## Computed longitudinal speed of sound and shear modulus of selected crystals of space group R3

I calculated the longitudinal speed of sound and shear modulus for 18 crystals of space group R3 with PET-OMAD-S, using UPET, and list the results below. The mean atomic mass column comes from the formula alone, not from the calculations.

\begin{tabular}{lrrr}
\hline
crystal & longitudinal speed of sound (km/s) & shear modulus (GPa) & mean atomic mass (u) \\
\hline
TaSi5C6 & 8.7 & 127.0 & 32.79 \\
Si3Ge3N8 & 9.0 & 115.8 & 29.59 \\
AlGa3O6 & 7.8 & 104.8 & 33.21 \\
Ru4Si3C & 6.3 & 90.2 & 62.57 \\
Si3Sn3N8 & 7.0 & 70.2 & 39.46 \\
Na2HfMoO6 & 6.0 & 62.3 & 41.64 \\
Ta3MoSe6 & 4.7 & 62.1 & 111.26 \\
Li7SbO6 & 7.1 & 60.3 & 19.02 \\
AlGa7As6N2 & 4.9 & 46.3 & 62.04 \\
Al5InAsP5 & 6.4 & 37.8 & 39.96 \\
Ga7Sb3P4 & 4.8 & 37.2 & 69.80 \\
Ga7Sb3As4 & 4.3 & 34.1 & 82.36 \\
Mg2SiGeSe6 & 4.6 & 28.7 & 62.32 \\
Sc2AlGaSe6 & 4.7 & 27.2 & 66.04 \\
Pd4Te5Se3 & 3.8 & 23.9 & 108.38 \\
ScAlGaInSe6 & 4.3 & 23.1 & 73.03 \\
Zr3TeSe3S2 & 3.2 & 20.4 & 78.03 \\
Cd6TeSe5 & 3.4 & 13.9 & 99.74 \\
\hline
\end{tabular}

Si3Ge3N8 has the highest longitudinal speed of sound in the table, at 9.0 km/s, and Zr3TeSe3S2 the lowest, at 3.2 km/s. Where the shear modulus is higher, the longitudinal speed of sound tends to be higher too. Ru4Si3C goes against this. Its shear modulus is higher than that of Li7SbO6 (90.2 GPa against 60.3 GPa), yet its longitudinal speed of sound is lower (6.3 km/s against 7.1 km/s).